The table below lists the bulk modulus, shear modulus, Poisson's ratio and lattice parameter a of 8 crystals with the zinc-blende structure, all calculated with optB88-vdW in SIESTA.

```json
[
  {"crystal": "GaN", "bulk modulus (GPa)": 160.3, "shear modulus (GPa)": 95, "Poisson's ratio": 0.254, "a (Å)": 4.56},
  {"crystal": "AlSb", "bulk modulus (GPa)": 49.0, "shear modulus (GPa)": 29, "Poisson's ratio": 0.254, "a (Å)": 6.26},
  {"crystal": "InP", "bulk modulus (GPa)": 60.0, "shear modulus (GPa)": 30, "Poisson's ratio": 0.285, "a (Å)": 5.99},
  {"crystal": "CdTe", "bulk modulus (GPa)": 42.5, "shear modulus (GPa)": 13, "Poisson's ratio": 0.364, "a (Å)": 6.61},
  {"crystal": "CdSe", "bulk modulus (GPa)": 50.2, "shear modulus (GPa)": 14, "Poisson's ratio": 0.373, "a (Å)": 6.19},
  {"crystal": "CdS", "bulk modulus (GPa)": 57.6, "shear modulus (GPa)": 16, "Poisson's ratio": 0.373, "a (Å)": 5.93},
  {"crystal": "HgTe", "bulk modulus (GPa)": 48.0, "shear modulus (GPa)": 12, "Poisson's ratio": 0.389, "a (Å)": 6.55},
  {"crystal": "CdO", "bulk modulus (GPa)": 101.1, "shear modulus (GPa)": 15, "Poisson's ratio": 0.428, "a (Å)": 5.12}
]
```

The mean Poisson's ratio is 0.385 among the 4 crystals that contain cadmium and 0.295 among those that do not. The Poisson's ratio tends to run against the shear modulus, being lower for most crystals whose shear modulus is higher. CdO and CdTe go against this tendency: with a shear modulus of 15 GPa, CdO exceeds CdTe (13 GPa) in this respect, yet its Poisson's ratio, 0.428, is higher than that of CdTe, 0.364.